### Maximum atomic spin moment and work function computed for films that contain vanadium

Using SIESTA at the AM05 level, we obtain the maximum atomic spin moment and work function for 6 films that contain vanadium. The table below summarizes them. The geometries rest on PBE, with which we relax each crystal before the calculations reported here.

```
crystal	crystal structure	film	max. spin moment of an atom (μB)	work function (eV)
V2O3(0001)	R-3c	7.2 Å	2.00	2.79
CsVAs2Te7(100)	C2	10.6 Å	1.41	4.22
V2SeO3(100)	–	9 Å, Se at the surface	1.41	5.10
V2SO3(100)	–	9 Å, S at the surface	1.36	5.65
VO2(100)	–	9 Å, O at the surface	1.33	5.53
TiVO4(100)	Cmmm	13.0 Å	0.96	5.55
```

The table shows a general tendency for the maximum atomic spin moment to drop as the work function grows. One exception concerns V2SO3(100) and VO2(100): V2SO3(100) has the larger work function, 5.65 eV compared with 5.53 eV, but its maximum atomic spin moment, 1.36 μB, is larger than the 1.33 μB of VO2(100). For the maximum atomic spin moment, V2O3(0001) marks the upper end of the table at 2.00 μB, and TiVO4(100) marks the lower end at 0.96 μB.